I calculated the density, maximum atomic spin moment and formation energy of 12 crystals that contain ruthenium with PBEsol. The program used was GPAW 26.7.0. The results are collected in the table.

```
crystal     structure  density (g/cm³)  max. spin moment of an atom (μB)  formation energy (eV/atom)
BaSrLaRuO6         R3            6.213                             1.962                      -2.418
CeFeRu           Imma           10.148                             1.842                      -0.200
CeCoRu           Imma           10.487                             0.807                      -0.242
CuAgRhRu        F-43m           11.192                             0.775                       0.571
RuSnPb2O6      P4/mmm            9.496                             0.781                      -1.180
Ba2TiRuO6      P4/mmm            6.877                             0.231                      -2.525
Co2Ru            C2/m           10.612                             1.381                       0.115
BaRu2PbO6    P4_2/mcm            8.633                             1.025                      -1.408
Co7Ru           Im-3m            9.519                             1.836                       0.204
CoNiPtRu3        P4mm           13.467                             0.920                       0.146
Co7Ru          P4/mmm            9.925                             1.699                       0.097
AlCuRu           Imma            8.289                             0.462                      -0.093
```

When the formation energy is higher, the density is usually higher too. One exception can be seen when Co7Ru (Im-3m) is compared with CeCoRu. Co7Ru (Im-3m) has the higher formation energy, 0.204 eV/atom against -0.242 eV/atom. But its density is lower, 9.519 g/cm³ against 10.487 g/cm³.

Likewise, AlCuRu and RuSnPb2O6 go against the tendency. The formation energy is higher for AlCuRu (-0.093 eV/atom) than for RuSnPb2O6 (-1.180 eV/atom). The density of AlCuRu (8.289 g/cm³) is nevertheless lower than that of RuSnPb2O6 (9.496 g/cm³). Of all crystals in the table, CoNiPtRu3 has the highest density, at 13.467 g/cm³. BaSrLaRuO6 has the lowest density, at 6.213 g/cm³.